### Computed effective hole mass, effective electron mass and minimum direct gap for crystals that contain tellurium

For 12 crystals that contain tellurium, the effective hole mass, effective electron mass and minimum direct gap were obtained from r2SCAN+D3(BJ) calculations in VASP and are collected in the following table. The crystal structures had been relaxed beforehand with PBE+D3(BJ). The mean atomic mass was obtained from the formula and not from the calculations.

| crystal | structure | hole mass (mₑ) | mean atomic mass (u) | electron mass (mₑ) | minimum direct gap (eV) |
|---|---|---|---|---|---|
| GaIn3Te2Se2 | P3m1 | 0.118 | 103.4 | 0.1 | 0.39 |
| In4Te2SeS | Cm | 0.214 | 103.2 | 0.1 | 0.50 |
| TeSe5 | C2 | 0.201 | 87.1 | 0.1 | 0.57 |
| Bi2Te3 | R-3m | 0.070 | 160.2 | 0.1 | 0.47 |
| In8TeSe6S | R3m | 0.207 | 97.0 | 0.1 | 0.72 |
| Bi4Te3Se3 | P2/m | 0.102 | 145.6 | 0.1 | 0.41 |
| Ga4TeSe3 | P3m1 | 0.219 | 80.4 | 0.1 | 0.86 |
| Bi2Sb2Te3S3 | Cm | 0.180 | 114.0 | 0.2 | 0.62 |
| Sb6Te6Se2S | Cm | 0.088 | 112.4 | 0.2 | 0.39 |
| BiTeCl | P6_3mc | 0.736 | 124.0 | 0.2 | 1.50 |
| InTe | R3m | 0.156 | 121.2 | 0.2 | 0.63 |
| Na4SrTe2F2 | P4/mmm | 1.013 | 52.5 | 0.4 | 1.10 |

- Crystals with a larger effective hole mass tend to have a larger minimum direct gap as well.
- Contrary to this tendency, In4Te2SeS has a larger effective hole mass than InTe (0.214 mₑ against 0.156 mₑ), while its minimum direct gap is smaller (0.50 eV against 0.63 eV).
- The smallest effective hole mass is obtained for Bi2Te3, with 0.070 mₑ, and the largest for Na4SrTe2F2, with 1.013 mₑ.